Films that contain oxygen compared by ionisation energy, surface energy, band gap and mean nearest-neighbour distance

We calculate the ionisation energy, surface energy, band gap and mean nearest-neighbour distance of 10 films that contain oxygen with PBEsol in Quantum ESPRESSO and collect the values in the table below.

| crystal | crystal structure | film | ionisation energy (eV) | surface energy (J/m²) | band gap (eV) | mean nearest-neighbour distance (Å) |
|---|---|---|---|---|---|---|
| GaPN2O(010) | Cm | 13.2 Å | 7.226 | 2.15 | 2.87 | 1.6419 |
| LaNbSi2O8(100) | I-4m2 | 6.9 Å | 7.205 | 0.48 | 2.61 | 1.7303 |
| TiSiO4(001) | P2/c | 8.9 Å | 5.982 | 1.32 | 1.70 | 1.7983 |
| MgGeO3(001) | Pnma | 5.0 Å | 6.212 | 1.28 | 2.30 | 1.8641 |
| ZnO(10-10) | wurtzite | 5.6 Å | 5.900 | 0.91 | 1.31 | 1.8747 |
| HfTiO4(010) | P2_12_12 | 10.2 Å | 6.779 | 1.27 | 2.92 | 1.8905 |
| ZrHfO4(100) | I-4m2 | 8.0 Å | 6.760 | 1.02 | 3.96 | 1.9901 |
| YTaO4(001) | P2_1 | 5.3 Å | 3.583 | 1.83 | 2.47 | 2.0218 |
| HfO2(001) | I4_1/amd | 13.1 Å | 5.929 | 1.36 | 3.62 | 2.0565 |
| PbO2(100) | Pbcn | 10.1 Å | 7.751 | 1.17 | 0.20 | 2.1187 |

PbO2(100) shows the smallest band gap, 0.20 eV, and ZrHfO4(100) the largest, 3.96 eV. Across these crystals, the surface energy does not follow the band gap in any clear way.